On the density of states near the Fermi level and work function of films that contain carbon

Calculations with r2SCAN in the unnamed plane-wave code provide the density of states near the Fermi level and work function of 15 films that contain carbon, which are set out in the table below.

\begin{tabular}{lrrrr}
\hline
crystal & crystal structure & film & DOS within 0.2 eV of the Fermi level (states/eV per atom) & work function (eV) \\
\hline
Hf2TiC3(110) & I4/mmm & 4.5 Å & 0.122 & 3.2 \\
HfC(110) & rock salt & 6.6 Å & 0.167 & 3.2 \\
Si3C(11-20) & R3m & 13.2 Å & 0.205 & 4.8 \\
NbWSi2C4(11-20) & P3m1 & 7.8 Å & 0.225 & 4.2 \\
TaC(110) & zinc blende & 5.1 Å & 0.250 & 4.0 \\
HfTa2C3(001) & Immm & 19.2 Å & 0.258 & 4.2 \\
HfTi2CN2(110) & I4/mmm & 8.8 Å & 0.286 & 2.9 \\
MoC(11-20) & WC type & 8.7 Å & 0.420 & 4.3 \\
WC(11-20) & wurtzite & 9.4 Å & 0.431 & 4.5 \\
TiTaNbC3(11-20) & P3m1 & 6.2 Å & 0.440 & 4.0 \\
Ti3Mo3C2N4(10-10) & – & 7 Å, C at the surface & 0.454 & 4.4 \\
ZrCoBC(100) & P4/nmm & 8.4 Å & 0.463 & 4.3 \\
TaMoCN(11-20) & P-6m2 & 9.0 Å & 0.484 & 3.4 \\
TaWC(11-20) & P3m1 & 7.7 Å & 0.664 & 3.9 \\
ZrWC2(11-20) & P-6m2 & 4.6 Å & 0.715 & 3.8 \\
\hline
\end{tabular}

In this table, the density of states near the Fermi level and the work function do not appear to be related in any clear way.